**Elastic constant C33 and Young's modulus for a set of crystals of space group R3m that contain nitrogen**

Here we list elastic constant C33 and Young's modulus for 16 crystals of space group R3m that contain nitrogen. The calculations used PET-MAD-S 1.6 and were run in UPET 0.3.1. Note on mean atomic mass: it is derived from the formula alone.

```
crystal	mean atomic mass (u)	C33 (GPa)	Young's modulus (GPa)
B5As2P2N	28	440.1	263.42
Hf2Ti2C3N	63	434.9	422.00
TaWCN	98	422.3	248.97
ZrMoCN	53	415.8	313.71
YSc3GaN5	36	398.0	292.97
ZrTi2Ta2N5	62	378.1	309.19
Zr2TaNb2N5	62	342.0	274.76
Al7P3N4	24	309.6	172.55
ZrHfN2	74	276.3	169.15
Y4GaN5	50	216.5	95.32
Al4AsP2N	32	213.8	118.40
Al5As2P2N	36	196.4	95.24
In4AsP2N	76	145.0	80.58
Mg2AuN	65	124.2	116.98
Tl3S3N	103	38.6	19.36
CaSnNCl	52	31.1	37.68
```

Sorting by elastic constant C33 roughly sorts by Young's modulus too. Crystals with a higher elastic constant C33 mostly have a higher Young's modulus. The trend does not hold for B5As2P2N and ZrMoCN. Elastic constant C33: 440.1 GPa for B5As2P2N, 415.8 GPa for ZrMoCN. Young's modulus: 263.42 GPa for B5As2P2N, 313.71 GPa for ZrMoCN. So B5As2P2N has the higher elastic constant C33, but its Young's modulus is lower. The 3 crystals that contain carbon have a mean elastic constant C33 of 424.3 GPa. The others have a mean of 239.2 GPa.